This table contains calculated ionisation energy and minimum direct gap for 19 films that contain silicon. Method: HSE06. Code: VASP. Crystal structures were relaxed beforehand with PBE.

```
crystal,crystal structure,film,ionisation energy (eV),minimum direct gap (eV)
SiSn(100),Pmm2,"14.9 Å, H-capped",4.8,1.3
SiGe(11-20),P-3m1,"9.9 Å, H-capped",5.0,2.0
Si2Sn(100),C2/m,"12.3 Å, H-capped",4.8,1.2
Si2GeSn(11-20),P3m1,"8.2 Å, H-capped",5.1,2.4
Si3Ge2Sn(100),Imm2,"4.1 Å, H-capped",5.3,2.3
SiGe3(11-20),P3m1,"8.0 Å, H-capped",5.1,2.4
ZnSiN2(010),Pna2_1,9.5 Å,6.9,4.0
SiGe4Sn(11-20),P3m1,"8.3 Å, H-capped",4.9,1.8
SiGeO4(010),P2_12_12,7.0 Å,8.5,4.5
HfSiTe4(110),Cmc2_1,7.6 Å,5.1,0.9
SiC(110),zinc blende,"9.3 Å, H-capped",5.7,3.0
Si3Sn(11-20),R3m,"12.2 Å, H-capped",4.9,1.5
SiGe3Sn2(010),Cm,"6.4 Å, H-capped",5.1,2.2
BeSiN2(110),I-42d,10.1 Å,7.0,3.9
Si3Ge(010),P2_1/m,"5.8 Å, H-capped",5.6,3.1
Si2N2O(010),Cmc2_1,8.3 Å,7.5,4.4
SiO2(001),P4_12_12,7.1 Å,9.3,5.3
Si3GeSn2(100),Imm2,"4.2 Å, H-capped",5.3,2.1
SiGeSn2(11-20),R3m,"8.7 Å, H-capped",5.0,1.7
```

A larger minimum direct gap mostly goes with a higher ionisation energy in these crystals. Counter to this, SiGe4Sn(11-20) combines a larger minimum direct gap than HfSiTe4(110) (1.8 eV against 0.9 eV) with a lower ionisation energy (4.9 eV against 5.1 eV). The minimum direct gap ranges from 0.9 eV for HfSiTe4(110) to 5.3 eV for SiO2(001).